### Computed volume per atom and density of crystals of two elements

We look at 11 crystals of two elements in this table. The volume per atom and density were calculated with rSCAN, using VASP 6.6.1. Unlike the other columns, the mean atomic mass depends only on the formula.

| crystal | structure | volume per atom (Å³) | mean atomic mass (u) | density (g/cm³) |
|---|---|---|---|---|
| ZnS | wurtzite | 19.5 | 48.72 | 4.1 |
| MnO | zinc blende | 13.5 | 35.47 | 4.3 |
| InP | zinc blende | 25.7 | 72.90 | 4.7 |
| SnSe2 | CdI2 type | 27.6 | 92.22 | 5.5 |
| CrN | WC type | 8.0 | 33.00 | 6.9 |
| CoO | CsCl type | 8.9 | 37.47 | 7.0 |
| TbS | rock salt | 21.5 | 95.50 | 7.4 |
| LaAg | CsCl type | 27.7 | 123.39 | 7.4 |
| PbTe | rock salt | 35.0 | 167.40 | 7.9 |
| PbSe | rock salt | 29.5 | 143.09 | 8.0 |
| TbTl | CsCl type | 27.5 | 181.66 | 11.0 |

The largest volume per atom belongs to PbTe (35.0 Å³). The smallest volume per atom belongs to CrN (8.0 Å³). Crystals with a higher mean atomic mass tend to have a larger volume per atom as well. Compare TbTl with LaAg. The mean atomic mass is 181.66 u for TbTl and 123.39 u for LaAg. By the tendency, you would expect the opposite of what we find: the volume per atom of TbTl is smaller, 27.5 Å³ against 27.7 Å³. Among the crystals that have the rock-salt structure, 3 in all, the mean volume per atom is 28.7 Å³. Among the others it is 19.8 Å³.